Logged here are 16 crystals of four elements with their minimum direct gaps, computed at the HSE03 level using VASP. The crystal structures had been relaxed beforehand with r2SCAN. No calculation was needed for the mean atomic mass, which is fixed by the formula.

| crystal | structure | minimum direct gap (eV) | mean atomic mass (u) |
|---|---|---|---|
| Al3Ga2As4P | Imm2 | 1.9 | 55 |
| Sr2ZrTiO6 | I4/m | 4.0 | 41 |
| K2TaSbO6 | P4/mmm | 2.8 | 48 |
| Al3In2Sb2As3 | R3m | 0.2 | 78 |
| Al3In2As3P2 | R3m | 1.6 | 60 |
| BaCaTi2O6 | Pmm2 | 3.5 | 37 |
| Sr2HfTiO6 | P4/mmm | 3.7 | 50 |
| Sc2PbB2S7 | R32 | 3.0 | 45 |
| Li2TaNbO6 | Fm-3m | 3.1 | 38 |
| MgHg4Te4Se | I-4 | 0.3 | 142 |
| ZrTi2Pb3O9 | P4/mmm | 2.6 | 64 |
| K2CuSbCl6 | Fm-3m | 2.7 | 48 |
| Sr2MgGe2O7 | P-42_1m | 5.3 | 38 |
| BaZrAl2O6 | P4/mmm | 3.3 | 38 |
| SrTi2SnO6 | P4/mmm | 2.5 | 40 |
| KScHf2O6 | Amm2 | 5.2 | 54 |

There is a general tendency in the table for a larger minimum direct gap to go with a lower mean atomic mass, although it does not hold for every pair. It does not hold for KScHf2O6 against SrTi2SnO6: minimum direct gap 5.2 eV against 2.5 eV, but mean atomic mass 54 u against 40 u, so the mean atomic mass of KScHf2O6 is higher. Of the crystals listed, Sr2MgGe2O7 has the largest minimum direct gap, at 5.3 eV, whilst Al3In2Sb2As3 has the smallest, at 0.2 eV. Whether every crystal here can actually be made is not something these calculations tell us. Some are known only on paper.